This table gives minimum direct gap, volume per atom and bulk modulus for 10 crystals of space group P2_1/c, all values calculated with PBEsol in VASP.

\begin{tabular}{lrrr}
\hline
crystal & minimum direct gap (eV) & volume per atom (Å³) & bulk modulus (GPa) \\
\hline
RbTlBr4 & 1.1 & 36.4 & 14 \\
NaSb & 0.6 & 29.0 & 22 \\
Ca2ZrSnS6 & 0.7 & 21.6 & 68 \\
BaSnO2 & 1.5 & 19.4 & 55 \\
AuP2 & 0.4 & 18.5 & 62 \\
BaLa2ZrO6 & 2.4 & 16.8 & 93 \\
La2CdSnO6 & 1.3 & 14.1 & 140 \\
BaZrAl2O6 & 4.0 & 13.6 & 127 \\
LiLa2TaO6 & 4.0 & 12.7 & 104 \\
CaMgO4 & 3.5 & 11.0 & 114 \\
\hline
\end{tabular}

The volume per atom broadly runs against the bulk modulus: crystals whose bulk modulus is higher mostly have a smaller volume per atom. The tendency does not hold for La2CdSnO6 and LiLa2TaO6: the bulk modulus of La2CdSnO6 is higher (140 GPa against 104 GPa), while its volume per atom is larger (14.1 Å³ against 12.7 Å³). The highest bulk modulus, 140 GPa, belongs to La2CdSnO6, the lowest, 14 GPa, to RbTlBr4. Crystals that contain oxygen, 6 in number, average a bulk modulus of 106 GPa, the others 42 GPa.